# Table of density and volume per atom for crystals that contain tantalum

For 16 crystals that contain tantalum, the table gives the density and volume per atom as calculated with PBEsol in GPAW. We obtain the mean atomic mass from the formula alone, not from the calculations.

```
crystal,structure,mean atomic mass (u),density (g/cm³),volume per atom (Å³)
TaCuTe3,Amm2,125.5,8.598,24.23
YTaWMo3,R3m,123.6,11.474,17.89
Ta3Ga,Pm-3n,153.1,14.970,16.99
TaSi,rock salt,104.5,10.408,16.67
Ta3NbAl12,Im-3m,60.0,6.351,15.68
TiTaRu2,Heusler,107.7,12.055,14.84
TaV2,cubic Laves,94.3,10.655,14.69
TaW2Si4Ge2,Cm,89.6,10.451,14.23
ZrTaC2,P-6,74.0,9.376,13.11
YTaGe2O8,I-4m2,45.3,6.299,11.93
Sr2TaAlO6,Fm-3m,47.9,6.741,11.80
TiTaCo9W,P4mm,78.6,11.548,11.30
TiTa2NbC4,C2/m,68.8,10.647,10.74
TaNbVN3,P-6,61.1,9.664,10.51
TiTaVC3,I4mm,52.6,8.745,9.99
Li5TaO5,C2/m,26.9,4.528,9.86
```

The volume per atom ranges from 9.86 Å³ for Li5TaO5 to 24.23 Å³ for TaCuTe3. The volume per atom and the mean atomic mass mostly go up together in this table. Ta3NbAl12 and TiTaCo9W break the tendency. The volume per atom is larger for Ta3NbAl12 (15.68 Å³, against 11.30 Å³), while the mean atomic mass is lower for Ta3NbAl12 (60.0 u, against 78.6 u).